## Crystals of space group R-3: electronic permittivity, birefringence and mean nearest-neighbour distance

Below are calculated electronic permittivity, birefringence and mean nearest-neighbour distance for 7 crystals of space group R-3. Method: PBEsol, program: VASP.

| crystal | electronic relative permittivity | birefringence, extraordinary less ordinary index | mean nearest-neighbour distance (Å) |
|---|---|---|---|
| Na2TaNbO6 | 5.753 | 0.03 | 2.06 |
| Mg3TeO6 | 3.339 | -0.02 | 1.96 |
| ZnSnO3 | 4.819 | -0.07 | 2.03 |
| La2ScAlO6 | 4.974 | -0.07 | 2.02 |
| CaGeO3 | 3.830 | -0.08 | 1.97 |
| CaSnO3 | 3.887 | -0.09 | 2.11 |
| Na2MgC2O6 | 2.522 | -0.16 | 1.55 |

Crystals with a larger mean nearest-neighbour distance mostly have a higher electronic permittivity as well, though not in every case. This does not hold for CaSnO3 and La2ScAlO6, though: the mean nearest-neighbour distance of CaSnO3 is larger (2.11 Å compared with 2.02 Å), yet its electronic permittivity is lower than that of La2ScAlO6 (3.887 compared with 4.974).

Keep in mind that some of these crystals exist only on paper. Calculations of this kind don't show which ones can be made.